### Calculation of defect formation energy, maximum shift of a host atom, outward shift of the neighbours and gap between filled and empty levels for point defects in crystals that contain tellurium

For 10 point defects in crystals that contain tellurium, the defect formation energy, maximum shift of a host atom, outward shift of the neighbours and gap between filled and empty levels were calculated with SIESTA 5.4.2 at the WC level. The results are given in the table.

<table>
<tr><th>crystal</th><th>crystal structure</th><th>defect</th><th>defect formation energy (eV)</th><th>max. shift of a host atom (Å)</th><th>mean outward shift of neighbours (Å)</th><th>gap between filled and empty levels (eV)</th></tr>
<tr><td>MgCdTe2</td><td>P3m1</td><td>Cd-on-Mg antisite, cell of 36 atoms</td><td>1.1</td><td>0.03</td><td>0.0</td><td>1.326</td></tr>
<tr><td>Mg2ZnCdTe4</td><td>Cm</td><td>Te vacancy (next to 3 Mg and 1 Zn), cell of 31 atoms</td><td>3.2</td><td>0.79</td><td>-0.2</td><td>1.302</td></tr>
<tr><td>TlBiTeSe</td><td>R3m</td><td>Te-on-Se antisite, cell of 28 atoms</td><td>0.4</td><td>0.19</td><td>0.1</td><td>0.270</td></tr>
<tr><td>CdTe</td><td>zinc blende</td><td>Te vacancy, cell of 31 atoms</td><td>2.2</td><td>0.65</td><td>-0.7</td><td>1.060</td></tr>
<tr><td>KNaTe</td><td>Pnma</td><td>Te vacancy, cell of 23 atoms</td><td>3.9</td><td>0.43</td><td>0.0</td><td>0.686</td></tr>
<tr><td>Zn5TeC2</td><td>P-62m</td><td>C vacancy, −2% biaxial strain in the (0001) plane, cell of 23 atoms</td><td>0.5</td><td>0.39</td><td>-0.2</td><td>0.000</td></tr>
<tr><td>BiSb3Te3S3</td><td>–</td><td>S-on-Te antisite (site 1 of 3), sheet, cell of 20 atoms</td><td>-0.2</td><td>0.06</td><td>0.0</td><td>0.721</td></tr>
<tr><td>CdCu2SnTe4</td><td>I-42m</td><td>Cd vacancy, cell of 31 atoms</td><td>1.3</td><td>0.32</td><td>-0.3</td><td>0.000</td></tr>
<tr><td>Sn3TeSeS</td><td>P3m1</td><td>Sn vacancy (next to 3 S and 3 Se), cell of 23 atoms</td><td>1.2</td><td>0.23</td><td>0.1</td><td>0.000</td></tr>
<tr><td>Cd6Te3Se2S</td><td>P3m1</td><td>Se-on-Te antisite (site 3 of 3), cell of 36 atoms</td><td>-0.6</td><td>0.14</td><td>-0.1</td><td>0.114</td></tr>
</table>

For the Cd-on-Mg antisite in MgCdTe2 and the Te vacancy in Mg2ZnCdTe4, the gap between filled and empty levels is nearly identical (1.326 eV and 1.302 eV), but the defect formation energy differs markedly (1.1 eV and 3.2 eV). From the values obtained, no clear connection between the gap between filled and empty levels and the defect formation energy is found. The mean gap between filled and empty levels is 0.128 eV for the 3 crystals that contain selenium and 0.728 eV for those that do not.